Crystals of space group P3m1: maximum zone-centre phonon frequency without LO shift, volume per atom and minimum optical phonon frequency

The maximum zone-centre phonon frequency without LO shift, volume per atom and minimum optical phonon frequency in the following table were computed in MACE 0.3.16 with MACE-MPA-0, for 13 crystals of space group P3m1.

```
crystal      max. phonon at Γ, no LO shift (cm⁻¹)  volume per atom (Å³)  min. optical phonon at Γ (cm⁻¹)
ZrTiWN3                                    473.28                 10.74                             68.5
Ga3AlN4                                    744.30                 11.44                            103.2
Hf2Cd3SnO9                                 810.90                 13.83                           −237.5
Al3Pt4Ir                                   368.95                 14.93                             36.4
Cu7Ag2Sn3                                  176.66                 15.70                            −25.5
NbMoSi                                     344.44                 16.11                             89.2
InNiAuSn                                   195.85                 20.36                             82.6
Ga4In4As5N3                                658.46                 21.76                            −40.4
MgZnHgS3                                   345.17                 23.49                             35.9
LaYSe3                                     186.10                 28.91                             57.4
AlGa3Sb4                                   284.66                 29.77                             38.9
ZnCdTeSe                                   181.65                 29.89                             41.1
Cd3HgTe2S2                                 245.91                 31.58                             22.9
```

Knowing the volume per atom of one of these crystals doesn't tell you much about its minimum optical phonon frequency. On average, the minimum optical phonon frequency is −60.1 cm⁻¹ for the 3 crystals that contain tin and 45.3 cm⁻¹ for the remaining ones.

You will see some negative values among the phonon frequencies. These are how imaginary frequencies are written here, and an imaginary frequency tells us the structure is not stable as given.